Below are 9 point defects in crystals that contain manganese. The columns give their maximum gap near the Fermi level and maximum atomic spin moment. These values come from PBEsol calculations in SIESTA 5.4.2. All structures had been relaxed with PBE before this step.

| crystal | crystal structure | defect | max. gap near the Fermi level (eV) | max. spin moment of an atom (μB) |
|---|---|---|---|---|
| MnCd2S3 | P3m1 | Se-doped, cell of 24 atoms | 0.5 | 4.62 |
| MnSe | R-3m | Sb-doped, cell of 28 atoms | 0.8 | 4.29 |
| MnGa2S4 | I-4 | 25% Zn | 0.6 | 4.19 |
| MnSiN2 | Pna2_1 | Bi-doped, cell of 32 atoms | 0.7 | 4.03 |
| MgMnTe2 | P-4m2 | Bi-doped, cell of 32 atoms | 0.5 | 4.35 |
| Mn2CrO6 | – | Sb-doped, sheet, cell of 36 atoms | 0.5 | 2.88 |
| CsMnI3 | P6_3/mmc | Mn vacancy, cell of 29 atoms | 1.0 | 4.54 |
| Li2V3MnO8 | R3m | Li vacancy (6-fold site), cell of 27 atoms | 0.2 | 4.21 |
| Mg3MnTe4 | P-4m2 | Sb-doped, cell of 32 atoms | 0.2 | 4.51 |

The maximum gap near the Fermi level and the maximum atomic spin moment seem unrelated in this set.